This table covers lattice parameter b and formation energy for 7 crystals of space group Ima2 that contain nitrogen. The numbers come from calculations. They were run in MACE 0.3.16 with MACE-MPA-0.

```json
[
  {"crystal": "GaAlN2", "b (Å)": 6.3202, "formation energy (eV/atom)": -0.99},
  {"crystal": "GeSnN2", "b (Å)": 7.8110, "formation energy (eV/atom)": 0.08},
  {"crystal": "Al2PN", "b (Å)": 7.0553, "formation energy (eV/atom)": -0.81},
  {"crystal": "Ga4AsP2N", "b (Å)": 7.5329, "formation energy (eV/atom)": -0.26},
  {"crystal": "Ta2NbN3", "b (Å)": 8.9033, "formation energy (eV/atom)": -1.02},
  {"crystal": "MgSnN2", "b (Å)": 8.1618, "formation energy (eV/atom)": -0.01},
  {"crystal": "Ga2PN", "b (Å)": 7.2017, "formation energy (eV/atom)": -0.22}
]
```

The top value of the formation energy belongs to GeSnN2: 0.08 eV/atom. The bottom value belongs to Ta2NbN3: -1.02 eV/atom. Compare the lattice parameter b with the formation energy. No clear pattern appears.